Listed here are the distance to the site's neighbours and change in volume per atom of 10 point defects in crystals that contain iridium. All values were obtained from PBEsol calculations run in GPAW.

```
crystal      crystal structure                      defect  mean distance to neighbours (Å)  change in volume (%)
ScIr2              cubic Laves  Lu-doped, cell of 24 atoms                             3.09                  0.57
IrSn2                 fluorite                    12.5% Sb                             2.73                  0.30
PdPtIr2Si4                  Pm                      25% In                             2.72                  7.73
Al2CuIr                 P6_3mc  Au-doped, cell of 32 atoms                             2.69                  0.79
Al4CoCu2Ir                P4mm                      25% Ge                             2.67                  2.85
NiPtIr2Si4                  Pm  Au-doped, cell of 32 atoms                             2.64                  0.69
LaIr2              cubic Laves                      25% Cu                             2.63                 −2.45
Pt2Ir2Si3Ge                 Pm                    16.7% As                             2.63                  1.38
Ni3IrSi3Ge                  Pm                    16.7% Sb                             2.62                  4.62
Ga3Ir                 P4_2/mnm                      25% Mn                             2.40                 −2.10
```

No clear relation between distance to the site's neighbours and change in volume per atom is seen in this table. The change in volume per atom of IrSn2 with 12.5% Sb (0.30 %) and that of PdPtIr2Si4 with 25% In (7.73 %) differ clearly, even though their distance to the site's neighbours is almost the same (2.73 Å and 2.72 Å).